Worked example: elastic constant C11 and volume per atom for crystals of space group P-6m2

We consider 17 crystals of space group P-6m2. For each of them, elastic constant C11 and volume per atom were calculated with PET-OMat-S, using UPET.

| crystal | C11 (GPa) | volume per atom (Å³) |
|---|---|---|
| Fe11Ni | 345 | 10.31 |
| Nb5VN6 | 534 | 10.58 |
| Ta2Nb2CrN5 | 553 | 10.58 |
| Ta2WN3 | 626 | 10.78 |
| HfTa2N3 | 423 | 11.30 |
| Ti6CrSiC4 | 348 | 12.09 |
| MnGa2PbO6 | 89 | 12.63 |
| Mn6SnBi | 205 | 13.83 |
| MgMn6Al2GaAs3 | 243 | 14.35 |
| ZrTiCrC | 225 | 14.52 |
| Ti4AlInC2 | 279 | 14.61 |
| Pd2Pt2SiGe | 146 | 14.99 |
| TiAlW | 316 | 16.07 |
| Y2MgC2 | 126 | 18.46 |
| LaLuO3 | 139 | 20.01 |
| AgAuSn2 | 73 | 24.00 |
| LaCeAl2Sn2 | 109 | 26.19 |

For Ta2WN3 the elastic constant C11 is 626 GPa, the highest value in the table. For AgAuSn2 it is 73 GPa, the lowest value. Compare any two crystals in the table. In most cases, the one with the higher elastic constant C11 has the smaller volume per atom.

An example against the trend is TiAlW compared with MnGa2PbO6. With 316 GPa against 89 GPa, TiAlW has the higher elastic constant C11. Its volume per atom, however, is larger: 16.07 Å³ against 12.63 Å³. We now average the elastic constant C11 over two groups. For the 4 crystals that contain nitrogen, the mean is 534 GPa. For all others it is 203 GPa.